The table lists the maximum zone-centre phonon frequency without LO shift, Fermi velocity and density of 6 crystals that contain molybdenum, calculated with LDA in GPAW.

| crystal | max. phonon at Γ, no LO shift (cm⁻¹) | mean Fermi velocity (×10⁵ m/s) | density (g/cm³) |
|---|---|---|---|
| NbMo (CsCl type) | 261.00 | 8.725 | 9.86 |
| NbMo (Cmmm) | 255.02 | 8.167 | 9.88 |
| AgMo3 (Cu3Au type) | 239.68 | 6.422 | 10.94 |
| Ta3Mo (P4/mmm) | 204.89 | 5.575 | 16.02 |
| TiMoSi2 (Pmmm) | 438.74 | 5.020 | 6.03 |
| TiMo (CsCl type) | 252.88 | 4.440 | 8.03 |

- Ta3Mo tops the table in density with 16.02 g/cm³. TiMoSi2 sits at the bottom with 6.03 g/cm³.
- In general, where the maximum zone-centre phonon frequency without LO shift is higher, the density is lower.
- One exception is NbMo (CsCl type) compared with TiMo. Its maximum zone-centre phonon frequency without LO shift is higher (261.00 cm⁻¹ against 252.88 cm⁻¹), while its density is higher (9.86 g/cm³ against 8.03 g/cm³).

With LDA, volumes usually run slightly below measured values, so densities run slightly high.